Calculated minimum direct gap, electron affinity and ionisation energy of films with (001) faces

I ran r2SCAN calculations in VASP for 9 films with (001) faces, and the table below gives the minimum direct gap, electron affinity and ionisation energy that came out of them. I should add that the structures used here had already been relaxed with PBEsol.

```json
[
  {"crystal": "GaN(001)", "crystal structure": "rock salt", "film": "12.7 Å", "minimum direct gap (eV)": 2.227, "electron affinity (eV)": 4.17, "ionisation energy (eV)": 4.8},
  {"crystal": "Si(001)", "crystal structure": "diamond", "film": "5.4 Å, H-capped", "minimum direct gap (eV)": 2.276, "electron affinity (eV)": 3.31, "ionisation energy (eV)": 5.6},
  {"crystal": "ScN(001)", "crystal structure": "rock salt", "film": "6.7 Å", "minimum direct gap (eV)": 0.501, "electron affinity (eV)": 3.11, "ionisation energy (eV)": 3.6},
  {"crystal": "Na4SnS4(001)", "crystal structure": "P-42_1c", "film": "3.5 Å", "minimum direct gap (eV)": 2.729, "electron affinity (eV)": 3.19, "ionisation energy (eV)": 5.9},
  {"crystal": "OsSe2(001)", "crystal structure": "Pa-3", "film": "11.9 Å", "minimum direct gap (eV)": 0.260, "electron affinity (eV)": 4.69, "ionisation energy (eV)": 4.9},
  {"crystal": "YbPbTe2(001)", "crystal structure": "–", "film": "12 Å, Pb at the surface", "minimum direct gap (eV)": 1.174, "electron affinity (eV)": 3.36, "ionisation energy (eV)": 4.3},
  {"crystal": "Rh4BiAs3Te4(001)", "crystal structure": "–", "film": "12 Å, Bi at the surface", "minimum direct gap (eV)": 0.354, "electron affinity (eV)": 4.38, "ionisation energy (eV)": 4.6},
  {"crystal": "HfO2(001)", "crystal structure": "rutile", "film": "11.2 Å", "minimum direct gap (eV)": 4.120, "electron affinity (eV)": 1.65, "ionisation energy (eV)": 5.7},
  {"crystal": "TiO2(001)", "crystal structure": "P4_2/mnm", "film": "7.4 Å", "minimum direct gap (eV)": 2.027, "electron affinity (eV)": 4.02, "ionisation energy (eV)": 5.9}
]
```

The electron affinity tends to move opposite to the minimum direct gap, in the sense that crystals whose minimum direct gap is larger mostly have a smaller electron affinity. An example that does not follow the pattern is GaN(001), whose minimum direct gap of 2.227 eV exceeds the 0.501 eV of ScN(001), while the electron affinity of GaN(001) (4.17 eV) is larger than that of ScN(001) (3.11 eV). The minimum direct gap ranges from 0.260 eV for OsSe2(001) up to 4.120 eV for HfO2(001).